**A table of density of states near the Fermi level and lattice parameter c for crystals of space group P4/mbm**

For each of 8 crystals of space group P4/mbm, the table shows the density of states near the Fermi level and lattice parameter c. These are calculated values (PBE, the unnamed code).

<table>
<tr><th>crystal</th><th>DOS within 0.2 eV of the Fermi level (states/eV per atom)</th><th>c (Å)</th></tr>
<tr><td>Ta2CrB2</td><td>0.301</td><td>3.2426</td></tr>
<tr><td>Nb2CrB2</td><td>0.358</td><td>3.2498</td></tr>
<tr><td>LiY2Si2</td><td>0.618</td><td>4.2039</td></tr>
<tr><td>Ca3Hg2</td><td>0.814</td><td>4.1539</td></tr>
<tr><td>Ti2CrB2</td><td>0.570</td><td>3.1388</td></tr>
<tr><td>Zr2CrB2</td><td>0.733</td><td>3.4092</td></tr>
<tr><td>LiRh2Si2</td><td>0.238</td><td>2.7599</td></tr>
<tr><td>LiHg2Si2</td><td>0.400</td><td>4.0078</td></tr>
</table>

The lattice parameter c mostly goes up with the density of states near the Fermi level. Ti2CrB2 and Nb2CrB2 go against this. Ti2CrB2 has the higher density of states near the Fermi level (0.570 states/eV per atom against 0.358 states/eV per atom), yet its lattice parameter c is smaller (3.1388 Å against 3.2498 Å).